Here the calculated lattice parameter c and mean nearest-neighbour distance are shown for 11 crystals of space group P4/mcc that contain oxygen. The values come from SevenNet-l3i5 calculations carried out in SevenNet.

| crystal | c (Å) | mean nearest-neighbour distance (Å) |
|---|---|---|
| Sr2HfTiO6 | 8.1788 | 2.131 |
| Sr2ZrTiO6 | 8.2570 | 2.134 |
| Mg2ZrTiO6 | 7.8696 | 2.048 |
| Sr2TaAlO6 | 8.0057 | 2.114 |
| Sr2ZrHfO6 | 8.3890 | 2.200 |
| La2ScAlO6 | 8.0538 | 2.064 |
| Sr2ZrSnO6 | 8.4176 | 2.200 |
| ZrTiPb2O6 | 8.3055 | 2.145 |
| Sr2TaGaO6 | 8.0663 | 2.123 |
| Sr2TiSnO6 | 8.1552 | 2.124 |
| Ca2ZrTiO6 | 8.1457 | 2.093 |

Across most of the table, the crystals with a larger mean nearest-neighbour distance are also the ones with a larger lattice parameter c. This does not hold for Sr2TaAlO6 and La2ScAlO6. Although Sr2TaAlO6 has the larger mean nearest-neighbour distance of the two (2.114 Å against 2.064 Å), its lattice parameter c is smaller, at 8.0057 Å against 8.0538 Å. In the series Mg2ZrTiO6 7.8696 Å, Ca2ZrTiO6 8.1457 Å, Sr2ZrTiO6 8.2570 Å, only one element changes, moving down a group of the periodic table, and the lattice parameter c rises at each step.